Calculated maximum gap near the Fermi level and distance to the site's neighbours for point defects in crystals that contain phosphorus

We used VASP 6.6.1 with PBEsol to calculate the maximum gap near the Fermi level and distance to the site's neighbours of 11 point defects in crystals that contain phosphorus, and the table summarizes what came out.

<table>
<tr><th>crystal</th><th>crystal structure</th><th>defect</th><th>max. gap near the Fermi level (eV)</th><th>mean distance to neighbours (Å)</th></tr>
<tr><td>KPTeH2O3</td><td>Cm</td><td>Ge-doped, cell of 32 atoms</td><td>2.641</td><td>1.80</td></tr>
<tr><td>As2PN5</td><td>Cm</td><td>25% Ge</td><td>1.195</td><td>1.81</td></tr>
<tr><td>Al2PN</td><td>Cm</td><td>5.56% Zn</td><td>1.753</td><td>1.99</td></tr>
<tr><td>Ge4P2BrCl</td><td>–</td><td>25% C, sheet</td><td>0.851</td><td>2.03</td></tr>
<tr><td>BP</td><td>Imm2</td><td>Sn-doped, −1.2% biaxial strain in the (110) plane, cell of 32 atoms</td><td>0.484</td><td>2.17</td></tr>
<tr><td>Al2GaP3</td><td>Imm2</td><td>Ge-doped, −2% biaxial strain in the (100) plane, cell of 30 atoms</td><td>1.027</td><td>2.36</td></tr>
<tr><td>Al2AsP</td><td>R3m</td><td>Ge-doped, −1% biaxial strain in the (0001) plane, cell of 28 atoms</td><td>1.176</td><td>2.42</td></tr>
<tr><td>Al3Ga2P4N</td><td>Cm</td><td>Cd-doped, cell of 30 atoms</td><td>0.786</td><td>2.47</td></tr>
<tr><td>GaP</td><td>wurtzite</td><td>12.5% Cd</td><td>1.075</td><td>2.48</td></tr>
<tr><td>CdP2</td><td>I4_122</td><td>12.5% Ag</td><td>0.604</td><td>2.52</td></tr>
<tr><td>In5SbP4</td><td>I-4m2</td><td>10% Mg</td><td>0.282</td><td>2.53</td></tr>
</table>

Of all the crystals listed, Ge-doped KPTeH2O3 has the largest maximum gap near the Fermi level (2.641 eV) and In5SbP4 with 10% Mg the smallest (0.282 eV). The distance to the site's neighbours and the maximum gap near the Fermi level broadly move in opposite directions: a larger distance to the site's neighbours usually comes with a smaller maximum gap near the Fermi level. GaP with 12.5% Cd and Sn-doped BP run against this tendency. Although the distance to the site's neighbours of GaP with 12.5% Cd is larger, 2.48 Å as against 2.17 Å, its maximum gap near the Fermi level (1.075 eV) is larger than that of Sn-doped BP (0.484 eV). Ge-doped Al2AsP likewise breaks the pattern when set beside Ge4P2BrCl with 25% C. With 2.42 Å, its distance to the site's neighbours is larger than the 2.03 Å of Ge4P2BrCl with 25% C, but its maximum gap near the Fermi level (1.176 eV) is larger than that of Ge4P2BrCl with 25% C (0.851 eV). Ge-doped KPTeH2O3 and As2PN5 with 25% Ge differ little in distance to the site's neighbours, at 1.80 Å and 1.81 Å, but clearly in maximum gap near the Fermi level, at 2.641 eV and 1.195 eV.